Computed densities of states near the Fermi level of crystals that contain tellurium

Calculations with LDA, run in GPAW with local orbitals, gave the densities of states near the Fermi level of 9 crystals that contain tellurium, which are listed in the table. Before these calculations, the structures were relaxed with rev-vdW-DF2. The column for mean atomic mass was filled in from the formulas, not from the calculations.

\begin{tabular}{lrr}
\hline
crystal & DOS within 0.2 eV of the Fermi level (states/eV per atom) & mean atomic mass (u) \\
\hline
PdReTe4 (P-3m1) & 0.884 & 133.84 \\
ReTe2 (P6\_3/mmc) & 0.869 & 147.14 \\
ReSnTe3Se (P3m1) & 0.664 & 127.78 \\
ReWTe4 (P-6m2) & 0.565 & 146.74 \\
NbMoTe4 (P-6m2) & 0.560 & 116.54 \\
Cu2Ge2TeSe3 (Pm) & 0.440 & 79.61 \\
MoSnTe3Se (P3m1) & 0.381 & 112.74 \\
GaInGe2Te5 (P3m1) & 0.328 & 107.53 \\
HfTeS (P3m1) & 0.266 & 112.72 \\
\hline
\end{tabular}

The mean atomic mass and the density of states near the Fermi level mostly rose together: crystals with a higher mean atomic mass generally showed a higher density of states near the Fermi level. HfTeS did not follow this tendency. Its mean atomic mass was higher than that of Cu2Ge2TeSe3 (112.72 u against 79.61 u), yet its density of states near the Fermi level was lower, at 0.266 states/eV per atom against 0.440 states/eV per atom. We compared the 4 crystals that contain rhenium with the rest: their mean density of states near the Fermi level was 0.746 states/eV per atom, compared with 0.395 states/eV per atom for the others. Of the crystals in the table, PdReTe4 had the highest density of states near the Fermi level, at 0.884 states/eV per atom, and HfTeS the lowest density of states near the Fermi level, at 0.266 states/eV per atom.

The results did not tell us which of these crystals can actually be made, and some of them have so far existed only on paper.